Volume per atom, maximum zone-centre phonon frequency without LO shift, formation energy and density, computed for crystals that contain indium

Below you'll find the volume per atom, maximum zone-centre phonon frequency without LO shift, formation energy and density of 18 crystals that contain indium. Everything was calculated in UPET at the PET-OMat-S level.

```
crystal        structure  volume per atom (Å³)  max. phonon at Γ, no LO shift (cm⁻¹)  formation energy (eV/atom)  density (g/cm³)
InCuPtPb           F-43m                 19.66                                 109.9                      0.0169           12.262
InNi6Bi             Pmm2                 13.46                                 243.4                      0.0488           10.428
InCuPd2           I4/mmm                 15.68                                 193.5                     -0.4123           10.357
InCu6Sn            Fm-3m                 14.40                                 212.2                      0.0356            8.862
ErYInCd            F-43m                 26.04                                 132.8                     -0.4308            7.705
In4Ni             I4/mmm                 22.85                                 143.8                      0.0014            7.528
In2Pb       antifluorite                 34.24                                  78.7                      0.0858            7.062
CrAlInCu            P4mm                 15.40                                 288.1                      0.0738            6.938
ScInN2              Cmmm                 12.29                                 556.7                     -0.8134            6.342
Ga2In3AsN4          Imm2                 16.36                                 539.0                     -0.0460            6.240
Y2ScInN4             R3m                 13.48                                 578.0                     -1.2926            6.061
Ti3InC             Pm-3m                 15.31                                 642.8                     -0.5744            5.864
In6Sb5N            P-4m2                 32.17                                 283.5                      0.0613            5.643
In5BSbAs4P            Pm                 27.14                                 556.5                      0.0142            5.288
Y3Al3In2N8            Pm                 14.36                                 688.7                     -1.0263            4.983
In3BAs2P2             Pm                 23.73                                 550.6                      0.0696            4.960
ScIn3B3              R3m                 21.17                                 995.8                      0.4524            4.726
Al5Ga2InN8         P-42m                 11.51                                 771.9                     -1.0013            4.519
```

Crystals with a higher density mostly have a lower maximum zone-centre phonon frequency without LO shift. One exception is InNi6Bi against In2Pb: InNi6Bi has the higher density (10.428 g/cm³ versus 7.062 g/cm³), but its maximum zone-centre phonon frequency without LO shift is higher, 243.4 cm⁻¹ versus 78.7 cm⁻¹. Of all the crystals listed, ScIn3B3 comes out with the highest maximum zone-centre phonon frequency without LO shift, 995.8 cm⁻¹, while In2Pb has the lowest, 78.7 cm⁻¹. Of the crystals listed, 3 contain scandium. Their maximum zone-centre phonon frequency without LO shift averages 710.2 cm⁻¹, against 362.4 cm⁻¹ for the remaining ones.